## Calculated minimum direct gaps of crystals that contain silver

For 7 crystals that contain silver, the minimum direct gaps were calculated with LDA, using ABINIT 10.8.3, and are collected in the table that follows. It should be mentioned that the crystal structures had been relaxed with PBEsol before these values were calculated. It should be kept in mind that the mean atomic mass follows from the formula alone and is not a computed result.

```
crystal    structure  mean atomic mass (u)  minimum direct gap (eV)
InAgO2          R-3m                    64                    1.002
NaAgCl2       P4/mmm                    50                    3.174
LiAgCl2       P4/mmm                    46                    3.498
KAg2PS4        I-42m                    52                    1.647
GaAgO2          R-3m                    52                    1.870
K3Cr2AgO8      P-3m1                    33                    2.129
AgBiS2          R-3m                    95                    1.074
```

The minimum direct gap ranges from 1.002 eV for InAgO2 to 3.498 eV for LiAgCl2. A general tendency may be observed here: the higher the mean atomic mass, the smaller, as a rule, the minimum direct gap. Consider, as a counterexample, NaAgCl2 and K3Cr2AgO8. The mean atomic mass is 50 u for NaAgCl2 and 33 u for K3Cr2AgO8, whereas the minimum direct gap is 3.174 eV and 2.129 eV, so the minimum direct gap of NaAgCl2 is larger despite its higher mean atomic mass.